## Substitution energy, distance to the site's neighbours and change in volume per atom of arsenic-doped crystals that contain selenium

We used UPET with PET-OMAD-S+D3(BJ) to calculate the substitution energy, distance to the site's neighbours and change in volume per atom of 7 arsenic-doped crystals that contain selenium. The table shows the values.

```
crystal      crystal structure                                                                defect  substitution energy (eV)  mean distance to neighbours (Å)  change in volume (%)
Bi2Sb2Se3S3                R3m                                            As-doped, cell of 30 atoms                       1.1                            2.891                -0.927
WMoSe4                   P-6m2                                            As-doped, cell of 24 atoms                       1.1                            2.549                -0.423
Mo2TeSe3                  P3m1  As-doped, −1.5% biaxial strain in the (0001) plane, cell of 54 atoms                       1.0                            2.558                -0.218
WSeS                      P3m1                                            As-doped, cell of 48 atoms                       1.7                            2.546                 0.337
MoSeS                    P-6m2                                            As-doped, cell of 24 atoms                       1.6                            2.544                 0.503
Mo2SeS3                   P3m1                                            As-doped, cell of 24 atoms                       1.6                            2.540                 0.586
Cd2SeS                    R-3m                                            As-doped, cell of 28 atoms                       2.0                            2.709                 0.776
```

As-doped Cd2SeS has the highest substitution energy, at 2.0 eV, and As-doped Mo2TeSe3 the lowest, at 1.0 eV. The change in volume per atom tends to be larger in crystals whose substitution energy is higher. As-doped Bi2Sb2Se3S3 and As-doped Mo2TeSe3 go against this tendency. The substitution energy of As-doped Bi2Sb2Se3S3 is higher (1.1 eV against 1.0 eV), yet its change in volume per atom is smaller (-0.927 % against -0.218 %).